**Phosphorus-doped crystals: substitution energy and distance to the site's neighbours**

The data cover 9 phosphorus-doped crystals. Their substitution energy and distance to the site's neighbours were computed in the unnamed plane-wave code at the PBEsol level.

| crystal | crystal structure | defect | substitution energy (eV) | mean distance to neighbours (Å) |
|---|---|---|---|---|
| Mg2CdO3 | P-3m1 | P-doped, cell of 24 atoms | 6.3 | 2.4264 |
| Hf4InN3 | P6_3/mmc | P-doped, cell of 48 atoms | 2.7 | 2.3955 |
| Sn3Se5S | – | P-doped, sheet, cell of 27 atoms | 1.9 | 2.6042 |
| ZnCd2Hg3Te3S3 | Cm | P-doped, cell of 36 atoms | 1.1 | 2.2959 |
| Si2Ge7Sn | R3m | P-doped, cell of 30 atoms | 0.5 | 2.4233 |
| Si7Ge | Pm | P-doped, cell of 32 atoms | 0.2 | 2.3523 |
| LaRh3B | Pm-3m | P-doped, cell of 40 atoms | -0.6 | 2.2174 |
| Si4GeC3 | Amm2 | P-doped, cell of 32 atoms | -1.5 | 2.1769 |
| IrO2 | P4_2/mnm | P-doped, cell of 24 atoms | -1.9 | 1.7713 |

Among these crystals, the distance to the site's neighbours is largest for P-doped Sn3Se5S (2.6042 Å). It is smallest for P-doped IrO2 (1.7713 Å). In most cases, the crystal with the higher substitution energy also has the larger distance to the site's neighbours. Some pairs break this pattern. Against the trend, the distance to the site's neighbours of P-doped Mg2CdO3 is smaller than that of P-doped Sn3Se5S, at 2.4264 Å against 2.6042 Å. This holds although the substitution energy of P-doped Mg2CdO3 is higher, at 6.3 eV against 1.9 eV.